### Comparing Debye temperature, longitudinal speed of sound and Poisson's ratio across crystals of space group Immm that contain oxygen

Below are 10 crystals of space group Immm that contain oxygen. Their Debye temperature, longitudinal speed of sound and Poisson's ratio come from calculations with SevenNet-0 in SevenNet. The mean atomic mass follows from the formula alone. It is not a result of the calculations.

| crystal | mean atomic mass (u) | elastic Debye temperature (K) | longitudinal speed of sound (km/s) | Poisson's ratio |
|---|---|---|---|---|
| Sr2MnO3 | 46.36 | 390 | 5.20 | 0.2640 |
| Y2TaP3O | 66.81 | 315 | 5.33 | 0.3487 |
| LaScHf2O7 | 59.35 | 408 | 5.60 | 0.3221 |
| NbVSn2O8 | 42.44 | 471 | 6.61 | 0.3427 |
| HfSiSn2O8 | 47.67 | 525 | 6.71 | 0.3040 |
| ZrNb2O6 | 41.45 | 482 | 6.76 | 0.3573 |
| Sc2TaNbO8 | 40.98 | 543 | 7.15 | 0.3085 |
| TiRu2GeO8 | 37.55 | 520 | 7.27 | 0.3583 |
| TiNbV2O8 | 30.89 | 538 | 8.05 | 0.3779 |
| HfSi2GeO8 | 36.27 | 699 | 8.22 | 0.2881 |

Crystals with a higher longitudinal speed of sound mostly have a higher Debye temperature as well. This is a trend, not a strict rule. Compare Y2TaP3O with Sr2MnO3. The longitudinal speed of sound is higher for Y2TaP3O (5.33 km/s) than for Sr2MnO3 (5.20 km/s). But the Debye temperature of Y2TaP3O (315 K) is lower than that of Sr2MnO3 (390 K). Of all the crystals, HfSi2GeO8 has the highest Debye temperature (699 K). Y2TaP3O has the lowest Debye temperature (315 K).